# Table of mean nearest-neighbour distance, heat capacity at 300 K, entropy at 298 K and linear thermal expansion coefficient at 300 K for crystals of space group P-43m

For 13 crystals of space group P-43m I computed the mean nearest-neighbour distance, heat capacity at 300 K, entropy at 298 K and linear thermal expansion coefficient at 300 K using PBEsol as implemented in VASP 6.6.1. The values are collected below.

| crystal | mean nearest-neighbour distance (Å) | isobaric heat capacity at 300 K (J/(K·mol of atoms)) | entropy at 298 K (J/(K·mol of atoms)) | linear thermal expansion at 300 K (×10⁻⁶/K) |
|---|---|---|---|---|
| Mg3CdTe4 | 2.79 | 24 | 41.02 | 3.95 |
| CaMg7Ge4 | 2.78 | 24 | 30.71 | 15.67 |
| Ta3NbRu4Sb4 | 2.65 | 24 | 31.70 | 5.71 |
| Li4ZnCd3As4 | 2.63 | 24 | 33.36 | 16.20 |
| Mg4Ni3AgSb4 | 2.63 | 24 | 33.22 | 13.86 |
| Hg4TeS3 | 2.60 | 24 | 46.80 | 3.15 |
| Cd4Se3S | 2.58 | 24 | 41.36 | 3.90 |
| NbV3Fe4Sb4 | 2.49 | 23 | 27.21 | 7.22 |
| Al3InAs4 | 2.49 | 23 | 30.47 | 4.23 |
| Be4Te3S | 2.26 | 20 | 23.81 | 7.46 |
| GaB3As4 | 2.15 | 19 | 20.34 | 4.99 |
| MgZn3O4 | 1.97 | 20 | 20.65 | 3.91 |
| In3BN4 | 1.83 | 18 | 18.48 | 4.49 |

The largest mean nearest-neighbour distance here belongs to Mg3CdTe4, at 2.79 Å. At the other end is In3BN4, with 1.83 Å. Where the mean nearest-neighbour distance is larger, the heat capacity at 300 K tends to be higher too, with some exceptions. GaB3As4 does not fit this: its mean nearest-neighbour distance is larger than that of MgZn3O4 (2.15 Å against 1.97 Å), yet its heat capacity at 300 K is lower (19 J/(K·mol of atoms) against 20 J/(K·mol of atoms)).